## Calculated band gap, ionisation energy and electron affinity for films with (11-20) faces

Calculated values of band gap, ionisation energy and electron affinity for 10 films with (11-20) faces follow. Method: HSE06, program: VASP. The crystal structures had been relaxed with PBE before these calculations.

```
crystal            crystal structure    film  band gap (eV)  ionisation energy (eV)  electron affinity (eV)
Al2CS(11-20)                     R3m   5.2 Å          0.764                   4.852                    4.09
MgZrN2(11-20)                   R-3m   4.8 Å          0.776                   3.913                    3.14
CaMg2Bi2(11-20)                P-3m1   9.6 Å          1.060                   4.367                    3.31
HgCdTe2(11-20)                  P3m1  11.7 Å          1.508                   5.652                    4.14
Al2PN(11-20)                     R3m   8.7 Å          1.531                   5.500                    3.97
Al2AsP(11-20)                    R3m   9.9 Å          1.543                   5.950                    4.41
InAlN2(11-20)                   P3m1  10.0 Å          2.009                   5.958                    3.95
AlIn2P3(11-20)                  P3m1   8.2 Å          2.145                   5.870                    3.72
Ga2In2AsP3(11-20)                R3m   4.1 Å          2.528                   5.881                    3.35
Rb2SnF6(11-20)                 P-3m1   9.3 Å          7.090                   9.852                    2.76
```

The band gap is largest for Rb2SnF6(11-20) at 7.090 eV and smallest for Al2CS(11-20) at 0.764 eV. As a rule, the entries with higher ionisation energies also show larger band gaps. Compare Al2AsP(11-20) with AlIn2P3(11-20): ionisation energy 5.950 eV and 5.870 eV, band gap 1.543 eV and 2.145 eV. Here the higher ionisation energy comes with the smaller band gap. Likewise, InAlN2(11-20) has a higher ionisation energy than Ga2In2AsP3(11-20), with 5.958 eV against 5.881 eV, but a smaller band gap, with 2.009 eV against 2.528 eV.